**Results for crystals of space group P6_3/mmc that contain oxygen: band gap, volume per atom and density**

Calculations with LDA in VASP gave the band gap, volume per atom and density of the 10 crystals of space group P6_3/mmc that contain oxygen shown below. Unlike the other columns, the mean atomic mass requires no calculation, only the formula. Measured band gaps are usually larger than those obtained with LDA. LDA typically underestimates volumes slightly. The densities are therefore slightly overestimated.

| crystal | band gap (eV) | volume per atom (Å³) | mean atomic mass (u) | density (g/cm³) |
|---|---|---|---|---|
| LiInO2 | 1.9 | 13.10 | 38.4 | 4.87 |
| LiNbO2 | 1.7 | 9.14 | 33.0 | 5.99 |
| GaInO2 | 0.0 | 12.31 | 54.1 | 7.30 |
| GaAgO2 | 0.9 | 11.55 | 52.4 | 7.53 |
| LiAlO2 | 4.1 | 9.52 | 16.5 | 2.87 |
| LiGaO2 | 2.9 | 10.50 | 27.2 | 4.29 |
| YAlO3 | 3.8 | 11.41 | 32.8 | 4.77 |
| InFeO3 | 0.0 | 10.83 | 43.7 | 6.71 |
| ScGaO3 | 3.0 | 10.70 | 32.5 | 5.05 |
| NaNbO2 | 1.4 | 10.69 | 37.0 | 5.75 |

The mean atomic mass and the volume per atom broadly increase together across the table. The trend does not hold for LiNbO2 against LiGaO2. Although LiNbO2 has a higher mean atomic mass, 33.0 u compared with 27.2 u, its volume per atom of 9.14 Å³ is smaller than the 10.50 Å³ of LiGaO2. Another case concerns GaAgO2 and LiInO2. The mean atomic mass is higher for GaAgO2 (52.4 u versus 38.4 u), and yet the volume per atom of GaAgO2 (11.55 Å³) is smaller than that of LiInO2 (13.10 Å³). The volume per atom ranges from 9.14 Å³ for LiNbO2 to 13.10 Å³ for LiInO2.